For 8 crystals of space group Cm we calculated the density, mean nearest-neighbour distance and formation energy with PET-OMat-S+D3(BJ) in UPET 0.3.1, and the results are gathered in the table below. Unlike the other columns, the mean atomic mass comes straight from the formula rather than from the calculations.

```
crystal       density (g/cm³)  mean nearest-neighbour distance (Å)  formation energy (eV/atom)  mean atomic mass (u)
InBi2SbTeSe5             6.90                                2.818                     −0.3520                117.70
Cd5PbTeSe2S3             5.43                                2.612                     −0.5041                 95.91
GaIn2Se3                 5.37                                2.583                     −0.4967                 89.38
TiSn3SeS7                4.45                                2.514                     −0.6849                 58.95
AlGa5As2P4               4.27                                2.372                     −0.3853                 54.11
Al2GaInAs2P2             4.11                                2.425                     −0.3457                 56.29
Mg2ZnSi3N6               3.66                                1.782                     −0.8917                 23.52
Al4As3P                  3.41                                2.410                     −0.4434                 45.46
```

- The mean nearest-neighbour distance ranges from 1.782 Å for Mg2ZnSi3N6 up to 2.818 Å for InBi2SbTeSe5.
- Sorting the table by mean nearest-neighbour distance shows the mean atomic mass mostly rising with it, so crystals with a larger mean nearest-neighbour distance usually have a higher mean atomic mass.
- Al4As3P and AlGa5As2P4 break the pattern: Al4As3P has the larger mean nearest-neighbour distance of the two (2.410 Å versus 2.372 Å), and still its mean atomic mass (45.46 u) is lower than that of AlGa5As2P4 (54.11 u).